We calculated the mean nearest-neighbour distance, formation energy and density of 10 crystals that contain silicon with PBEsol, using CP2K, and collected the results in the table. The mean atomic mass column needs no calculation of the crystal. The formula fixes it.

```
crystal    structure  mean atomic mass (u)  mean nearest-neighbour distance (Å)  formation energy (eV/atom)  density (g/cm³)
SiGeO4          Pmmm                  27.5                               1.8290                      -2.140              5.1
Ti2SiN           R3m                  34.5                               2.2118                      -1.387              4.7
NiRuSi2       Pmn2_1                  54.0                               2.3367                      -0.615              7.0
TiPtSiGe          Pm                  85.9                               2.5335                      -0.555              9.1
HfNb3Si4        Pmmn                  71.2                               2.6065                      -0.445              7.4
VWSi3Ge         P4mm                  65.3                               2.5481                      -0.353              8.0
NiPd3Si8       Pm-3m                  50.2                               2.4038                      -0.320              5.4
SiGe11          P3m1                  68.9                               2.4727                       0.027              4.9
Si7Ge3Sn2       P3m1                  54.3                               2.4323                       0.125              3.8
SiGe            P2/c                  50.4                               2.5354                       0.182              4.9
```

The largest mean nearest-neighbour distance in the table belongs to HfNb3Si4 (2.6065 Å), the smallest to SiGeO4 (1.8290 Å). As a rule, the higher the mean atomic mass, the larger the mean nearest-neighbour distance, though not without exceptions. An exception is TiPtSiGe: its mean atomic mass is higher than that of VWSi3Ge (85.9 u against 65.3 u), yet its mean nearest-neighbour distance is smaller (2.5335 Å against 2.5481 Å).